# Crystals that contain antimony: computed shear modulus, Debye temperature and elastic constant C12

This memo covers 7 crystals that contain antimony. For each one the table gives shear modulus, Debye temperature and elastic constant C12, as calculated with PET-MAD-S 1.6 in UPET.

| crystal | structure | shear modulus (GPa) | elastic Debye temperature (K) | C12 (GPa) |
|---|---|---|---|---|
| YSb | rock salt | 35.9 | 264 | 17 |
| AlIn2Sb2N | I-4m2 | 25.1 | 241 | 45 |
| Nb2Ge2BiSb | P4mm | 79.0 | 355 | 89 |
| BaRh2Sb2 | I4/mmm | 20.8 | 187 | 33 |
| Ga3In2BSb6 | P3m1 | 26.5 | 234 | 29 |
| Ga5In3Sb8 | P3m1 | 25.8 | 227 | 29 |
| In2SbP | P3m1 | 23.4 | 225 | 36 |

We could not find any clear link between Debye temperature and elastic constant C12 in these results. The highest elastic constant C12 in the table belongs to Nb2Ge2BiSb, at 89 GPa, and the lowest to YSb, at 17 GPa.